In this example we computed the change in volume per atom and distance to the site's neighbours of 15 tin-doped crystals. Every calculation used CHGNet 0.3.0 and was run in the chgnet package.

| crystal | crystal structure | defect | change in volume (%) | mean distance to neighbours (Å) |
|---|---|---|---|---|
| La2BiO2 | I4/mmm | Sn-doped, cell of 25 atoms | -1.39 | 3.8987 |
| In5Sb3As2 | R3m | Sn-doped, cell of 30 atoms | -0.30 | 2.8477 |
| Al5Sb2As2P | Cm | Sn-doped, cell of 30 atoms | -0.18 | 2.6689 |
| ScAl2GaO6 | R3 | Sn-doped, cell of 40 atoms | 0.90 | 2.1560 |
| GaInAs2 | P3m1 | Sn-doped, cell of 36 atoms | 0.91 | 2.7522 |
| AlAs | zinc blende | Sn-doped, cell of 54 atoms | 0.92 | 2.6456 |
| Hf2CN4 | P-3m1 | Sn-doped, cell of 28 atoms | 1.27 | 2.1289 |
| HfTi3O8 | Immm | Sn-doped, cell of 36 atoms | 1.40 | 2.0802 |
| Ti3NbAl2N2 | P3m1 | Sn-doped, cell of 32 atoms | 1.61 | 2.3864 |
| AlGaIn2O6 | R3 | Sn-doped, cell of 40 atoms | 1.79 | 2.1002 |
| AlGaInP3 | C222_1 | Sn-doped, cell of 24 atoms | 1.84 | 2.5614 |
| GaFeCo2 | Heusler | Sn-doped, cell of 32 atoms | 1.87 | 2.5941 |
| Mg2SiO4 | spinel | Sn-doped, cell of 56 atoms | 2.96 | 1.9827 |
| InGaZnO4 | R3m | Sn-doped, cell of 28 atoms | 3.02 | 2.0625 |
| SiGeO4 | Cmmm | Sn-doped, cell of 24 atoms | 3.66 | 2.0245 |

Looking down the distance to the site's neighbours column, we found the largest value for Sn-doped La2BiO2 (3.8987 Å) and the smallest for Sn-doped Mg2SiO4 (1.9827 Å). The change in volume per atom and the distance to the site's neighbours tended to move in opposite directions. Crystals whose change in volume per atom was larger mostly had a distance to the site's neighbours that was smaller. The trend did not hold for every pair. Sn-doped GaFeCo2 had the larger change in volume per atom (1.87 % against 1.27 %), yet its distance to the site's neighbours (2.5941 Å) was larger than that of Sn-doped Hf2CN4 (2.1289 Å). Likewise, Sn-doped AlGaInP3 had a larger change in volume per atom than Sn-doped HfTi3O8 (1.84 % versus 1.40 %). Its distance to the site's neighbours, however, was larger: we obtained 2.5614 Å for Sn-doped AlGaInP3 and 2.0802 Å for Sn-doped HfTi3O8.